The following table gives the minimum optical phonon frequency, formation energy and volume per atom of 8 crystals that contain zirconium, as calculated in UPET with PET-MAD-S 1.6. The mean atomic mass is taken from the formula of each crystal and was not calculated.

| crystal | structure | min. optical phonon at Γ (cm⁻¹) | formation energy (eV/atom) | volume per atom (Å³) | mean atomic mass (u) |
|---|---|---|---|---|---|
| Ba3Zr3Sn2C2 | P-4m2 | −351.3 | −0.1101 | 25.9 | 95 |
| Ba3Zr3In2N2 | P-4m2 | −318.6 | −0.4972 | 25.0 | 94 |
| ZrSi3Ge4 | P3m1 | −38.6 | 0.1340 | 23.1 | 58 |
| ZrSnSe4 | P-4m2 | 46.7 | −0.7449 | 25.7 | 88 |
| ZrVSiGe | Pmm2 | 62.3 | −0.3801 | 16.3 | 61 |
| Zr2TiIn | P4/mmm | 92.8 | −0.1777 | 21.4 | 86 |
| ZrTa2MoSi2 | Fmm2 | 118.9 | −0.5685 | 16.3 | 101 |
| ZrTi2N3 | Immm | 183.1 | −1.9334 | 10.5 | 38 |

The minimum optical phonon frequency ranges from −351.3 cm⁻¹ for Ba3Zr3Sn2C2 to 183.1 cm⁻¹ for ZrTi2N3. In most cases, a larger volume per atom goes together with a lower minimum optical phonon frequency. Comparing ZrSnSe4 with Ba3Zr3In2N2 shows an exception. The volume per atom of ZrSnSe4 is larger (25.7 Å³ against 25.0 Å³), while its minimum optical phonon frequency is higher (46.7 cm⁻¹ against −318.6 cm⁻¹). The volume per atom of Ba3Zr3Sn2C2 (25.9 Å³) is close to that of ZrSnSe4 (25.7 Å³), but the minimum optical phonon frequency is clearly different, at −351.3 cm⁻¹ against 46.7 cm⁻¹.

For reading the phonon table: a negative frequency is an imaginary one, and its presence means that this form of the structure is not stable.